This table contains 10 indium-doped crystals that contain oxygen with their distance to the site's neighbours, maximum atomic spin moment and change in volume per atom, calculated with PBE in VASP.

```
crystal    crystal structure                      defect  mean distance to neighbours (Å)  max. spin moment of an atom (μB)  change in volume (%)
HfGeO4                I4_1/a  In-doped, cell of 24 atoms                           2.0516                              0.09                 4.021
ZrHfGe2O8                I-4  In-doped, cell of 24 atoms                           2.0556                              0.09                 4.003
SnSiO4                    P2  In-doped, cell of 36 atoms                           2.0378                              0.15                 0.867
SiGe3O8                   P2  In-doped, cell of 24 atoms                           2.1214                              0.18                 5.359
NiO                rock salt  In-doped, cell of 32 atoms                           2.1828                              1.55                 3.732
Ni2SiO4               spinel  In-doped, cell of 28 atoms                           2.1660                              1.56                 3.769
Mg2SnO4                 Imma  In-doped, cell of 28 atoms                           2.1796                              0.20                 0.647
SiGeN2O                   Cm  In-doped, cell of 30 atoms                           2.0691                              0.16                 5.676
TiSnO4                 I-4m2  In-doped, cell of 30 atoms                           2.1728                              0.12                 1.077
MoO2                P4_2/mnm  In-doped, cell of 24 atoms                           2.1855                              1.81                 1.470
```

Crystals with a larger maximum atomic spin moment tend to have a larger distance to the site's neighbours. In-doped SnSiO4 and In-doped ZrHfGe2O8 do not follow this tendency. The maximum atomic spin moment of In-doped SnSiO4 is larger (0.15 μB vs. 0.09 μB), yet its distance to the site's neighbours is smaller than that of In-doped ZrHfGe2O8 (2.0378 Å vs. 2.0556 Å). Another case: In-doped SiGe3O8 has a larger maximum atomic spin moment than In-doped TiSnO4 (0.18 μB vs. 0.12 μB), while the distance to the site's neighbours of In-doped SiGe3O8 (2.1214 Å) is smaller than that of In-doped TiSnO4 (2.1728 Å). For the 4 entries that contain germanium, the mean maximum atomic spin moment is 0.13 μB. It is 0.90 μB for all other entries.